**The outward shift of the neighbours, maximum shift of a host atom and density of states near the Fermi level of point defects in crystals that contain osmium**

For 8 point defects in crystals that contain osmium, the outward shift of the neighbours, maximum shift of a host atom and density of states near the Fermi level were calculated with r2SCAN in VASP 6.6.1. The values are collected in the following table.

| crystal | crystal structure | defect | mean outward shift of neighbours (Å) | max. shift of a host atom (Å) | DOS within 0.4 eV of the Fermi level (states/eV per atom) |
|---|---|---|---|---|---|
| OsB2 | Pmmn | B vacancy, cell of 23 atoms | −0.071 | 0.09 | 0.17 |
| OsMo3 | Pm-3n | Mo vacancy, cell of 31 atoms | −0.052 | 0.14 | 0.90 |
| TiOsP | P-62m | Os vacancy, cell of 26 atoms | −0.025 | 0.22 | 0.54 |
| OsSe2 | Pa-3 | Se vacancy, cell of 23 atoms | 0.004 | 0.29 | 0.18 |
| Cd3Os4Si3 | C2/m | Cd-on-Os antisite (next to 5 Cd, 4 Os and 4 Si), cell of 30 atoms | 0.064 | 0.20 | 0.47 |
| LaOs4As12 | Im-3 | As-on-Os antisite, cell of 34 atoms | 0.150 | 0.16 | 0.17 |
| Ba2LiOsO6 | Fm-3m | Li-on-Os antisite, cell of 40 atoms | 0.173 | 0.22 | 0.45 |
| OsO2 | rutile | Os vacancy, cell of 23 atoms | 0.233 | 0.30 | 0.56 |

- Of all entries, the Os vacancy in OsO2 shows the largest maximum shift of a host atom and the B vacancy in OsB2 the smallest, with values of 0.30 Å and 0.09 Å.
- A crystal with a larger maximum shift of a host atom usually also has a larger outward shift of the neighbours, with some exceptions.
- The trend does not hold for the Os vacancy in TiOsP and the As-on-Os antisite in LaOs4As12. Although the maximum shift of a host atom of the Os vacancy in TiOsP is larger, at 0.22 Å compared with 0.16 Å, its outward shift of the neighbours is smaller: −0.025 Å against 0.150 Å.